The numbers in this table are calculated, not measured: band gap and ionisation energy for 17 films that contain tin, from HSE06@PBE runs in GPAW 26.7.0. Before these calculations, all structures had been relaxed with PBE.

```
crystal          crystal structure             film  band gap (eV)  ionisation energy (eV)
Cs2SnCl6(100)                Fm-3m           11.4 Å            4.0                    8.17
HfSnO4(100)                   Cmmm           13.7 Å            3.0                    8.74
SnPbSeS(11-20)                 R3m            4.3 Å            2.0                    5.14
BaAg2SnS4(001)                I222            4.2 Å            3.0                    6.52
GeSnO4(110)                 I4_1md            4.7 Å            3.5                    9.53
SnPbO2(11-20)                  R3m            7.6 Å            2.0                    5.16
Si2Sn(100)                   I-4m2  8.3 Å, H-capped            1.4                    4.84
SnS2(001)                    Fd-3m           10.6 Å            1.7                    6.65
CdMoSnO6(11-20)               P312            8.0 Å            3.5                    8.58
SiSnC2(11-20)                  R3m           10.0 Å            1.1                    5.49
SnPbTeS(11-20)                 R3m            8.8 Å            1.4                    4.86
GeSnTeSe(11-20)                R3m            4.2 Å            1.5                    5.18
SnS(010)                      Pnma            8.0 Å            1.6                    5.45
SnSiO4(110)               I4_1/amd           11.6 Å            3.4                    9.26
SnO2(001)                     Pbcn            5.3 Å            2.2                    8.71
SnPb2S3(110)                I4/mmm           11.9 Å            1.6                    4.70
Cs2SnI4Br2(110)               Imm2            6.9 Å            1.7                    6.46
```

In most cases the crystal with the higher ionisation energy also has the larger band gap. Compare SiSnC2(11-20) with SnPb2S3(110): ionisation energy is 5.49 eV and 4.70 eV, band gap is 1.1 eV and 1.6 eV. So SiSnC2(11-20) has the higher ionisation energy but the smaller band gap. Cs2SnCl6(100) comes out with the largest band gap, 4.0 eV. The smallest band gap belongs to SiSnC2(11-20), at 1.1 eV. The 6 crystals that contain oxygen have a mean band gap of 2.9 eV. For the others the mean is 1.9 eV. For BaAg2SnS4(001) and SnS2(001) the ionisation energy is close, 6.52 eV against 6.65 eV. The band gap is not: 3.0 eV against 1.7 eV.